## Mean nearest-neighbour distance and density computed for crystals of two elements

The table lists mean nearest-neighbour distance and density for 15 crystals of two elements, calculated with Tersoff in LAMMPS. The column of mean atomic mass was taken from the formulas, not computed.

| crystal | mean atomic mass (u) | mean nearest-neighbour distance (Å) | density (g/cm³) |
|---|---|---|---|
| Si5Ge (Cm) | 35.51 | 2.3626 | 2.630 |
| Si6Ge (R3m) | 34.45 | 2.3592 | 2.807 |
| Si3Ge (R3m) | 39.22 | 2.3640 | 3.155 |
| Si7Ge3 (R3m) | 41.45 | 2.3693 | 3.314 |
| Si2Ge (C2/c) | 42.93 | 2.3661 | 3.419 |
| Si2Ge (Imm2) | 42.93 | 2.3682 | 3.420 |
| Si9Ge5 (R3m) | 43.99 | 2.3780 | 3.494 |
| SiGe (P-3m1) | 50.36 | 2.3818 | 3.929 |
| SiGe (P3m1) | 50.36 | 2.3860 | 3.930 |
| SiGe (Cc) | 50.36 | 2.3825 | 3.931 |
| Si3Ge4 (R3m) | 53.54 | 2.3963 | 4.143 |
| SiGe2 (Imm2) | 57.78 | 2.4074 | 4.419 |
| SiGe3 (P3m1) | 61.49 | 2.4122 | 4.655 |
| SiGe3 (C2/m) | 61.49 | 2.4100 | 4.655 |
| SiGe13 (R3m) | 69.45 | 2.4373 | 5.142 |

As a rule, the entries with higher mean atomic masses also show larger mean nearest-neighbour distances. Compare Si2Ge (C2/c) with Si7Ge3: mean atomic mass 42.93 u and 41.45 u, mean nearest-neighbour distance 2.3661 Å and 2.3693 Å. Here the higher mean atomic mass comes with the smaller mean nearest-neighbour distance.